# Volume per atom and shear modulus for a set of crystals of space group P3m1 that contain sulfur

The volume per atom and shear modulus were calculated for 17 crystals of space group P3m1 that contain sulfur. The method is PBE+D3(BJ). The program is the unnamed code.

```
crystal	volume per atom (Å³)	shear modulus (GPa)
In2TeS	30.564	13.98
Sn2TeSeS2	25.295	14.92
GaIn3Se3S	27.305	15.86
Al4TeSe2S	25.150	18.44
ZrSnSe2S2	23.782	21.54
Sn2SeS3	23.297	22.08
Sn3SeS5	23.053	22.37
ScInSiS	23.922	22.54
PtSnSe2S2	21.757	25.19
PtSnS4	20.546	26.67
HfSeS	22.970	27.13
ReWSeS3	17.984	30.49
HfTaSeS3	20.619	32.79
ReMoSe2S2	18.164	38.80
Mo4Te3Se3S2	20.625	40.53
W2Mo2TeSe6S	19.986	43.05
PtSeS	18.412	47.42
```

The shear modulus is highest for PtSeS (47.42 GPa) and lowest for In2TeS (13.98 GPa). The volume per atom and the shear modulus tend to move in opposite directions. A larger volume per atom mostly goes with a lower shear modulus. The tendency does not hold for Mo4Te3Se3S2 and ReWSeS3. The volume per atom of Mo4Te3Se3S2 is larger (20.625 Å³, against 17.984 Å³ for ReWSeS3). Its shear modulus is higher (40.53 GPa, against 30.49 GPa).